Here we collect the band gap, entropy at 298 K and elastic constant C12 of 10 crystals of space group I4/mmm that contain nitrogen. The values come from calculations with PBEsol, run in Quantum ESPRESSO 7.5.

```
crystal   band gap (eV)  entropy at 298 K (J/(K·mol of atoms))  C12 (GPa)
Sr2ZnN2             0.8                                     28      35.19
Ca2ZnN2             0.7                                     23      35.61
Sc2GaN3             0.3                                     18      69.43
Sc3AlN4             0.3                                     16     111.63
Sc3GaN4             0.5                                     18     114.17
HfTi2CN2            0.0                                     18     175.89
Zr2HfCN2            0.0                                     19     184.41
HfTi2N3             0.0                                     18     223.55
Hf2TiN3             0.0                                     20     224.47
Zr2HfN3             0.0                                     20     228.67
```

The lowest elastic constant C12 belongs to Sr2ZnN2 (35.19 GPa). The highest belongs to Zr2HfN3 (228.67 GPa). The band gap tends to fall as the elastic constant C12 rises. When the elastic constant C12 is higher, the band gap is mostly smaller.

Sc3GaN4 and Sc2GaN3 go against this trend. Sc3GaN4 has the higher elastic constant C12 of the two, 114.17 GPa against 69.43 GPa. Yet its band gap is larger: 0.5 eV against 0.3 eV. We can split the table in two. The 5 crystals that contain hafnium average 207.40 GPa in elastic constant C12. The others average 73.21 GPa.